Crystals of space group P-3m1 that contain oxygen: calculated Poisson's ratio and Young's modulus

In this example we consider 9 crystals of space group P-3m1 that contain oxygen. For each of them the Poisson's ratio and Young's modulus were calculated at the MACE-MPA-0 level using MACE, and the results are collected in the following table.

```
crystal,Poisson's ratio,Young's modulus (GPa)
Ba3Nb2PbO9,0.294,115.9
Y2CuAgO4,0.363,86.6
TiSiO4,0.386,75.3
BaSr2Hf3O9,0.251,242.2
KBa2Ta3O9,0.283,216.8
Au2PtSnO4,0.426,46.5
Ba3ZrSn2O9,0.248,205.9
Ba3Hf2TiO9,0.250,240.9
LuScGa2O6,0.297,204.3
```

- The Poisson's ratio ranges from 0.248 for Ba3ZrSn2O9 to 0.426 for Au2PtSnO4.
- There is a general tendency for the Young's modulus to be lower where the Poisson's ratio is higher.
- The trend does not hold for BaSr2Hf3O9 and Ba3ZrSn2O9. Although the Poisson's ratio of BaSr2Hf3O9 is higher (0.251 compared with 0.248), its Young's modulus of 242.2 GPa is higher than the 205.9 GPa of Ba3ZrSn2O9.
- It is useful to divide the table into two groups. For the 5 crystals that contain barium, the mean Poisson's ratio is 0.265. For the other crystals it is 0.368.

These results do not settle whether each crystal can be made in practice. Some of the crystals considered here exist only on paper.